Band gap on the k-point mesh and maximum atomic spin moment of crystals that contain oxygen

For 15 crystals that contain oxygen, the band gap on the k-point mesh and maximum atomic spin moment were calculated with r2SCAN in VASP 6.6.1, and the results are collected below. The geometries were taken from an earlier relaxation with PBE+U, a method different from the one used here. Zero stands for any gap under 0.1 eV. The column with the mean atomic mass comes from the formula of each crystal, not from the calculations.

| crystal | gap on the k-point mesh (eV) | max. spin moment of an atom (μB) | mean atomic mass (u) |
|---|---|---|---|
| Mn4GeO7 (P6_3) | 1.15 | 4.5 | 34 |
| LiCr3Fe2O8 (R3m) | 1.05 | 4.1 | 29 |
| KFeBO3 (P2_12_12_1) | 0.97 | 3.6 | 26 |
| Co2SiO5 (Cmc2_1) | 0.93 | 2.8 | 28 |
| Ca2Co3O5 (C2/m) | 0.63 | 2.5 | 34 |
| NbCrBi3O9 (P2_1) | 0.41 | 2.1 | 65 |
| Ca3MnOs2O9 (Cmcm) | 0.28 | 4.2 | 47 |
| MnBO3 (C2/c) | 0.14 | 3.8 | 23 |
| Cr6Cd4O13 (I-43m) | 0.00 | 2.9 | 42 |
| Mn2Tl2O5 (Cmc2_1) | 0.00 | 4.5 | 67 |
| Cr8Cd3NiO16 (Cm) | 0.00 | 2.9 | 38 |
| Mg4ScCrO7 (P6_3/mmc) | 0.00 | 2.9 | 24 |
| Sr3FeNiO6 (R-3c) | 0.00 | 4.0 | 43 |
| K5Mn3O6 (I-42d) | 0.00 | 4.3 | 33 |
| Mn6FeO8 (C2/m) | 0.00 | 4.4 | 34 |

In this table, the maximum atomic spin moment and the mean atomic mass show no clear relation to each other. The mean maximum atomic spin moment is 4.3 μB for the 6 crystals that contain manganese and 3.1 μB for those that do not.